Crystals of space group Cmmm that contain aluminium: Fermi velocity, mean nearest-neighbour distance and lattice parameter c

Listed below are 7 crystals of space group Cmmm that contain aluminium. Their Fermi velocity, mean nearest-neighbour distance and lattice parameter c were calculated in CP2K 2026.2 with PBEsol. Mean atomic mass comes from the formula alone.

| crystal | mean Fermi velocity (×10⁵ m/s) | mean nearest-neighbour distance (Å) | c (Å) | mean atomic mass (u) |
|---|---|---|---|---|
| AlAu | 13.08 | 2.6666 | 2.84 | 112 |
| TiAl3 | 4.65 | 2.7414 | 2.84 | 32 |
| TaAl3 | 5.46 | 2.7428 | 2.86 | 65 |
| NbAl3 | 5.25 | 2.7436 | 2.87 | 43 |
| Ti2AlGa | 3.27 | 2.7780 | 2.79 | 48 |
| NbAl | 5.36 | 2.7981 | 4.27 | 60 |
| TaAl | 5.81 | 2.8016 | 4.22 | 104 |

On the whole, the higher the mean atomic mass, the higher the Fermi velocity. Against the trend, Ti2AlGa has a higher mean atomic mass than TiAl3, 48 u against 32 u, while its Fermi velocity of 3.27 ×10⁵ m/s is lower than the 4.65 ×10⁵ m/s of TiAl3. The highest Fermi velocity belongs to AlAu at 13.08 ×10⁵ m/s, the lowest Fermi velocity to Ti2AlGa at 3.27 ×10⁵ m/s.